## A comparison of gap between filled and empty levels and maximum atomic spin moment in point defects in crystals that contain fluorine

This section looks at 9 point defects in crystals that contain fluorine. For each of them, the gap between filled and empty levels and maximum atomic spin moment were calculated with r2SCAN, using the unnamed plane-wave code. The crystal structures used here had been relaxed beforehand with a different method, PBE.

| crystal | crystal structure | defect | gap between filled and empty levels (eV) | max. spin moment of an atom (μB) |
|---|---|---|---|---|
| CaMnF4 | I4/mcm | Ba-doped, cell of 24 atoms | 3.13 | 4.18 |
| Cs3TeF | Pm-3m | As-doped, cell of 35 atoms | 0.57 | 0.75 |
| Li2TiF6 | P4_2/mnm | F vacancy (site 1 of 2), cell of 35 atoms | 0.02 | 0.43 |
| ZrZnF6 | Fm-3m | Zr vacancy, cell of 31 atoms | 0.00 | 0.41 |
| AgHF2 | R-3m | O-doped, cell of 32 atoms | 0.00 | 0.18 |
| CdSnF6 | R-3 | Bi-doped, +3% biaxial strain in the (0001) plane, cell of 32 atoms | 0.54 | 0.14 |
| NaSb3F10 | P6_3 | Pb-doped, cell of 28 atoms | 1.04 | 0.13 |
| Y2P3H6F3 | P321 | F vacancy, cell of 41 atoms | 1.08 | 0.06 |
| LiF | rock salt | F vacancy, cell of 53 atoms | 1.73 | 0.02 |

The maximum atomic spin moment and the gap between filled and empty levels do not seem to be related in any clear way for these crystals.